Crystals of space group R3m and their calculated volume per atom, bulk modulus, shear modulus and birefringence

We computed the volume per atom, bulk modulus, shear modulus and birefringence of 8 crystals of space group R3m with PBEsol in the unnamed code. The values are listed below.

| crystal | volume per atom (Å³) | bulk modulus (GPa) | shear modulus (GPa) | birefringence, extraordinary less ordinary index |
|---|---|---|---|---|
| Mg3ZnSiSnO8 | 10.482 | 161 | 71 | -0.0350 |
| BaTiO3 | 12.696 | 123 | 60 | -0.0905 |
| Al4GaAsP4 | 20.852 | 83 | 46 | -0.0088 |
| Zn3Be2SeS4 | 17.762 | 80 | 39 | 0.0296 |
| Zn3BeSeS3 | 18.573 | 79 | 38 | 0.0048 |
| Al5As3P2 | 21.854 | 78 | 42 | 0.0000 |
| Zn2SeS | 20.749 | 71 | 32 | 0.0079 |
| Ba2ClF3 | 23.475 | 37 | 14 | -0.0063 |

Among the crystals in the table, Zn3Be2SeS4 has the highest birefringence (0.0296) and BaTiO3 has the lowest birefringence (-0.0905). In most cases, a higher shear modulus goes together with a lower birefringence. Zn3Be2SeS4 is an exception to this trend: its shear modulus is higher than that of Ba2ClF3 (39 GPa against 14 GPa), yet its birefringence is higher (0.0296 against -0.0063). If the table is split into the 3 crystals that contain sulfur and the others, the mean birefringence is 0.0141 for the first group and -0.0281 for the second.